### Calculated electron affinity and minimum direct gap of sheets that contain selenium

Using LDA as implemented in GPAW, the electron affinity and minimum direct gap were computed for 7 sheets that contain selenium. The table summarizes these values.

| crystal | form | electron affinity (eV) | minimum direct gap (eV) |
|---|---|---|---|
| SnSe | single layer | 3.69 | 0.541 |
| ZrHfSeS3 | single layer | 5.53 | 0.650 |
| HfSe2 | 3 layers | 5.36 | 1.228 |
| MoSe2 | 4 layers | 4.36 | 1.541 |
| WSeS | 4 layers | 3.88 | 1.795 |
| AlSe | 4 layers | 4.33 | 2.255 |
| Al2SeS | 2 layers | 4.34 | 2.440 |

In this set, ZrHfSeS3 stands at the top in electron affinity, with 5.53 eV, and SnSe at the bottom, with 3.69 eV. The electron affinity does not follow the minimum direct gap in any evident way here.